## Calculated Fermi velocity and volume per atom for crystals of two elements

We calculated the Fermi velocity and volume per atom of 12 crystals of two elements with revPBE+D3(BJ), using CP2K. The results are shown in the table below. We should keep in mind that the mean atomic mass is not a calculated result. It is simply read off from the formula.

| crystal | structure | mean Fermi velocity (×10⁵ m/s) | mean atomic mass (u) | volume per atom (Å³) |
|---|---|---|---|---|
| AuHg3 | Cu3Au type | 9.7 | 199.7 | 20.8 |
| LaHg2 | P6/mmm | 5.7 | 180.0 | 25.3 |
| LaTe | rock salt | 8.2 | 133.3 | 32.5 |
| InSb | Pmmn | 8.3 | 118.3 | 27.3 |
| InAg3 | Cu3Au type | 12.7 | 109.6 | 17.5 |
| MgTe2 | R-3m | 3.6 | 93.2 | 31.8 |
| LaCu2 | P6/mmm | 5.4 | 88.7 | 19.7 |
| ZnAg | P4/mmm | 14.6 | 86.6 | 14.9 |
| AlSb | rock salt | 9.1 | 74.4 | 22.4 |
| LuB2 | P6/mmm | 6.9 | 65.5 | 10.7 |
| AlP | rock salt | 6.6 | 29.0 | 15.2 |
| BN | WC type | 8.9 | 12.4 | 5.7 |

Comparing any two crystals in the table, the one with the larger volume per atom will usually have the higher mean atomic mass too. This is a general pattern rather than a rule without exceptions. One exception is given by MgTe2 and AuHg3, with values of volume per atom of 31.8 Å³ and 20.8 Å³ and values of mean atomic mass of 93.2 u and 199.7 u. Here the crystal with the larger volume per atom, MgTe2, has the lower mean atomic mass. A second exception appears when we compare AlSb with InAg3. The volume per atom of AlSb is 22.4 Å³, against 17.5 Å³ for InAg3, yet its mean atomic mass of 74.4 u is lower than the 109.6 u of InAg3.